### Results for films that contain oxygen, minimum direct gap and mean nearest-neighbour distance

Calculated here with PBE in SIESTA 5.4.2: minimum direct gap and mean nearest-neighbour distance of 17 films that contain oxygen, one row per crystal.

```
crystal          crystal structure                    film  minimum direct gap (eV)  mean nearest-neighbour distance (Å)
ZnO(10-10)                wurtzite                   5.7 Å                     1.60                                 1.91
HfO2(001)                 I4_1/amd                  13.2 Å                     3.57                                 2.07
TiO2(001)                 P4_2/mnm                   4.4 Å                     1.39                                 1.88
Cs2O(11-20)                      –  8 Å, Cs at the surface                     0.99                                 2.65
SnO2(010)                        –  12 Å, O at the surface                     0.88                                 2.06
LaCuO2(11-20)                 R-3m                   5.7 Å                     1.97                                 1.95
HfSiO4(110)                  F-43m                  11.7 Å                     0.99                                 1.69
Ta2O5(010)                    Pmmn                   6.6 Å                     2.84                                 1.94
LiTaO3(11-20)                  R3c                   5.1 Å                     3.82                                 1.88
Ba2LaTaO6(010)                C2/m                  12.1 Å                     2.72                                 2.18
ZrO2(101)                 P4_2/nmc                  11.8 Å                     3.61                                 2.07
Sc2O3(0001)                  P-3m1                   5.5 Å                     3.87                                 2.13
ZrHfO4(010)                   Pmmn                   7.2 Å                     3.61                                 2.02
ScInCdO4(11-20)                R3m                   5.2 Å                     1.30                                 2.07
SiO2(0001)                  P3_221                   9.1 Å                     3.72                                 1.61
YScO3(11-20)                  P3m1                   7.1 Å                     3.49                                 2.07
Nb2O5(110)                    C2/m                  11.0 Å                     2.27                                 1.86
```

Knowing the mean nearest-neighbour distance of a crystal here says little about its minimum direct gap.